# Summary of defect formation energy and density of states near the Fermi level for point defects in crystals that contain aluminium

For 10 point defects in crystals that contain aluminium, the defect formation energy and density of states near the Fermi level were calculated with PBEsol, using Quantum ESPRESSO. The results are given in the table below.

| crystal | crystal structure | defect | defect formation energy (eV) | DOS within 0.4 eV of the Fermi level (states/eV per atom) |
|---|---|---|---|---|
| LaAl3Au | I4mm | N interstitial, cell of 26 atoms | −0.884 | 0.3 |
| AlGaAsN | P3m1 | Ga vacancy (4-fold site), cell of 31 atoms | −0.103 | 0.1 |
| Al4CuRu | P4/mmm | B interstitial, cell of 25 atoms | 0.198 | 0.4 |
| TiAlNi2 | Heusler | Al-on-Ni antisite, cell of 32 atoms | 0.910 | 0.7 |
| TiAl2CoNi2 | Amm2 | Ni vacancy (next to 6 Al, 2 Co, 4 Ni and 2 Ti), cell of 23 atoms | 1.248 | 0.6 |
| Ti5Al2C3 | R-3m | C vacancy (site 1 of 2), cell of 39 atoms | 2.404 | 0.4 |
| TiNb2Al9 | C2/m | Al vacancy (site 2 of 5), cell of 35 atoms | 2.904 | 0.4 |
| Al3Ga3PN5 | P3m1 | N vacancy (site 5 of 5), cell of 35 atoms | 3.354 | 0.2 |
| Nb2AlC | P6_3/mmc | Al-on-C antisite, cell of 32 atoms | 5.989 | 0.4 |
| VAlHN2 | P-6m2 | V vacancy, +2% biaxial strain in the (0001) plane, cell of 34 atoms | 6.251 | 0.2 |

Knowing the defect formation energy of a crystal in this table says little about its density of states near the Fermi level. Defect energies are for neutral defects, with atoms exchanged with the pure elements.